# Calculated volume per atom and density of crystals of three elements

This table gives calculated volume per atom and density for 8 crystals of three elements. The method is PBE, and the program is GPAW 26.7.0. Mean atomic masses are given by the formula of each crystal and are not results of the calculations.

| crystal | volume per atom (Å³) | mean atomic mass (u) | density (g/cm³) |
|---|---|---|---|
| Os2B3C (Pmn2_1) | 9.055 | 70.8 | 12.987 |
| TiVC2 (Fd-3m) | 9.578 | 30.7 | 5.324 |
| TiSnO4 (P-42_1m) | 11.603 | 38.4 | 5.500 |
| Zn2CdO3 (P3m1) | 13.690 | 48.5 | 5.886 |
| GaBAs2 (Pmn2_1) | 18.435 | 57.6 | 5.188 |
| ZnSiSe3 (R3c) | 20.926 | 66.1 | 5.243 |
| Ba2NCl (R-3m) | 28.507 | 81.0 | 4.720 |
| AlGa2Sb3 (Imm2) | 29.962 | 88.6 | 4.911 |

Crystals with a higher density mostly have a smaller volume per atom. Compare Zn2CdO3 with TiVC2: a higher density for Zn2CdO3 (5.886 g/cm³ against 5.324 g/cm³) comes with a larger volume per atom (13.690 Å³ against 9.578 Å³). Why is Zn2CdO3 the denser crystal despite its larger volume per atom? Its atoms are heavier on average, 48.5 u compared with 30.7 u for TiVC2. Since density is mean atomic mass divided by volume per atom, this accounts for the difference. The density ranges from 4.720 g/cm³ for Ba2NCl to 12.987 g/cm³ for Os2B3C. With almost equal densities (5.324 g/cm³ and 5.243 g/cm³), TiVC2 and ZnSiSe3 still differ clearly in volume per atom, at 9.578 Å³ and 20.926 Å³.